Calculated basal-plane Drude plasma energy and Young's modulus of crystals that contain carbon

The table lists the basal-plane Drude plasma energy and Young's modulus of 8 crystals that contain carbon, calculated with PBEsol in the unnamed code. It should be borne in mind that such calculations do not show whether every crystal listed can be synthesised. Some are known only as computed structures.

| crystal | structure | basal-plane Drude plasma energy (eV) | Young's modulus (GPa) |
|---|---|---|---|
| HfWCN | P3m1 | 4.38 | 484.27 |
| TaNbC | P-3m1 | 3.01 | 300.73 |
| TaVMoC2 | R3m | 5.23 | 374.86 |
| Nb2VCN2 | I4/mmm | 8.39 | 403.64 |
| TiNbC2 | P4/mmm | 5.89 | 532.68 |
| YC2 | P6/mmm | 8.12 | 289.36 |
| ZrVC2 | P4/mmm | 4.16 | 444.64 |
| VWC2 | P-4m2 | 4.90 | 160.67 |

Of all entries, the Young's modulus is highest for TiNbC2, at 532.68 GPa, and lowest for VWC2, at 160.67 GPa. The basal-plane Drude plasma energy and the Young's modulus of these crystals do not appear to be related in any systematic way.